## Calculated minimum optical phonon frequency and formation energy of crystals that contain niobium

Each of the 11 crystals that contain niobium below was calculated with MACE-MPA-0 in MACE 0.3.16, and the table gives the resulting minimum optical phonon frequency and formation energy.

| crystal | structure | min. optical phonon at Γ (cm⁻¹) | formation energy (eV/atom) |
|---|---|---|---|
| HfNbAl4C5 | R3m | 92 | -0.350 |
| Ti2Ta3NbC6 | C2 | 116 | -0.760 |
| Sr2LaNbO6 | P4/mmm | -300 | -2.848 |
| TaNb2VC4 | R3m | 99 | -0.513 |
| NbV2CN2 | Pm | 49 | -0.586 |
| ZrNb2MoN4 | P2/m | 20 | -0.893 |
| BaNb6O16 | Amm2 | -267 | -2.783 |
| Nb4N2O | P-6m2 | -278 | -0.826 |
| LaLu2NbO7 | Cmcm | -89 | -3.511 |
| BaSr2Nb3O9 | P4/mmm | 46 | -2.914 |
| TaNb2CrN4 | R-3m | -38 | -0.806 |

No crystal here has a minimum optical phonon frequency above that of Ti2Ta3NbC6, which is 116 cm⁻¹, and none has one below that of Sr2LaNbO6, which is -300 cm⁻¹. The formation energy and the minimum optical phonon frequency tend to go together. A higher formation energy usually comes with a higher minimum optical phonon frequency. One case against the tendency: Nb4N2O has a formation energy of -0.826 eV/atom and BaSr2Nb3O9 one of -2.914 eV/atom, but the minimum optical phonon frequency of Nb4N2O (-278 cm⁻¹) is lower than that of BaSr2Nb3O9 (46 cm⁻¹). The same holds for HfNbAl4C5 against Ti2Ta3NbC6. With -0.350 eV/atom, the formation energy of HfNbAl4C5 is higher than that of Ti2Ta3NbC6 (-0.760 eV/atom), and still the minimum optical phonon frequency of HfNbAl4C5, 92 cm⁻¹, is lower than that of Ti2Ta3NbC6, 116 cm⁻¹. Averaged over the 5 crystals that contain oxygen, the minimum optical phonon frequency is -178 cm⁻¹. Over the rest it is 56 cm⁻¹. In the table of phonon frequencies, a negative value stands for an imaginary frequency. Where one appears, the structure is not stable in this form.